## Crystals of space group P-43m: computed mean nearest-neighbour distance, electronic permittivity, density and static permittivity

The following mean nearest-neighbour distance, electronic permittivity, density and static permittivity of 6 crystals of space group P-43m were calculated with the unnamed plane-wave code at the r2SCAN+D3(BJ) level.

```
crystal    mean nearest-neighbour distance (Å)  electronic relative permittivity  density (g/cm³)  static relative permittivity
TaCu3Se4                                  2.43                             6.831            6.483                           7.1
Zn3BeSe4                                  2.32                             6.170            5.173                           8.9
ZnBe3Se4                                  2.26                             5.791            4.650                           8.0
Na3Li5Se4                                 2.68                             3.802            2.823                           8.1
Na7LiSe4                                  2.85                             3.577            2.747                           7.0
CuBC4N4                                   1.27                             3.141            1.913                           3.3
```

The mean nearest-neighbour distance of Na7LiSe4, 2.85 Å, is the largest mean nearest-neighbour distance listed, while that of CuBC4N4, 1.27 Å, is the smallest mean nearest-neighbour distance. In this set, mean nearest-neighbour distances and static permittivities vary without any clear connection.